Calculations with WC, run in GPAW, gave the band gaps of 10 crystals of space group P2, which are listed in the table. The crystal structures had been relaxed beforehand with PBEsol. The mean atomic mass was derived from the formula of each crystal rather than calculated.

```
crystal     mean atomic mass (u)  band gap (eV)
LuScTa2O8                     59            4.0
LuYTa2O8                      63            4.0
TiSiO4                        23            3.9
YScTaNbO8                     45            3.7
LuTa2AlO8                     58            3.6
Lu2TaNbO8                     63            3.5
LaLuTaNbO8                    60            3.5
SnSiO4                        35            2.7
InCuW2O8                      56            0.6
Pb3SbP                       155            0.0
```

Within this set, knowing the mean atomic mass of a crystal said little about its band gap. Splitting the table gave a mean band gap of 3.7 eV for the 6 crystals that contain tantalum and of 1.8 eV for the rest.

These calculations did not show whether all of these crystals can be made, and some of them exist only on paper.